### Formation energy, density and mean nearest-neighbour distance calculated for crystals of space group C2/m that contain nitrogen

The following table reports calculated formation energy, density and mean nearest-neighbour distance for 7 crystals of space group C2/m that contain nitrogen, obtained with SevenNet-0+D3(BJ) in SevenNet.

| crystal | formation energy (eV/atom) | density (g/cm³) | mean nearest-neighbour distance (Å) |
|---|---|---|---|
| ScAl5N6 | -1.4891 | 4.2 | 1.99 |
| Sc3Al2N5 | -1.7532 | 4.2 | 2.11 |
| Sc4AlN5 | -1.9386 | 4.3 | 2.16 |
| Sc5AlN6 | -1.9694 | 4.3 | 2.17 |
| Sc5GaN6 | -1.8131 | 4.8 | 2.19 |
| Sc5InN6 | -1.7691 | 5.2 | 2.23 |
| Sc3AlIn2N6 | -1.1966 | 5.9 | 2.18 |

In general, the mean nearest-neighbour distance increases with the density, so that a higher density mostly goes along with a larger mean nearest-neighbour distance. For Sc3AlIn2N6 and Sc5GaN6 the trend is reversed: Sc3AlIn2N6 has the higher density of the two (5.9 g/cm³ against 4.8 g/cm³), while its mean nearest-neighbour distance is smaller (2.18 Å against 2.19 Å). Along the series Sc5AlN6 4.3 g/cm³, Sc5GaN6 4.8 g/cm³, Sc5InN6 5.2 g/cm³, in which a single element is replaced by the next member down its group, the density increases at every step.